## A table of density, c-axis product of resistivity and mean free path and volume per atom for crystals of space group I4/mmm

Each row of the table is one of 15 crystals of space group I4/mmm, and the columns give the density, c-axis product of resistivity and mean free path and volume per atom. These numbers were not measured but calculated, with r2SCAN in VASP.

| crystal | density (g/cm³) | c-axis product of resistivity and mean free path (×10⁻¹⁶ Ω m²) | volume per atom (Å³) |
|---|---|---|---|
| TaPt2 | 19.509 | 14.906 | 16.20 |
| Pd2W | 14.508 | 29.032 | 15.13 |
| AlCuPt2 | 14.488 | 7.549 | 13.77 |
| Cu2Pt | 13.930 | 10.377 | 12.80 |
| Cu2AgAu | 12.385 | 8.280 | 14.48 |
| NbRu2 | 10.780 | 17.442 | 15.15 |
| Nb2Mo | 9.118 | 8.184 | 17.11 |
| ZrNb2CN2 | 7.671 | 20.729 | 11.44 |
| LaN2 | 6.411 | 5.954 | 14.41 |
| ZrF2 | 5.642 | 6.002 | 12.68 |
| ZrH2 | 5.640 | 18.461 | 9.15 |
| LaC2 | 5.281 | 9.826 | 17.08 |
| CsO2 | 3.958 | 8.299 | 23.06 |
| TiH2 | 3.879 | 15.122 | 7.12 |
| YSi2 | 3.645 | 12.753 | 22.03 |

The c-axis product of resistivity and mean free path and the volume per atom show no clear connection in these results. The c-axis product of resistivity and mean free path spans a range from 5.954 ×10⁻¹⁶ Ω m² for LaN2 up to 29.032 ×10⁻¹⁶ Ω m² for Pd2W. These are the smallest and largest values in the table. It is instructive to compare TaPt2 with TiH2. Their c-axis product of resistivity and mean free path is almost the same (14.906 ×10⁻¹⁶ Ω m² and 15.122 ×10⁻¹⁶ Ω m²), yet the volume per atom is 16.20 Å³ for TaPt2 and 7.12 Å³ for TiH2.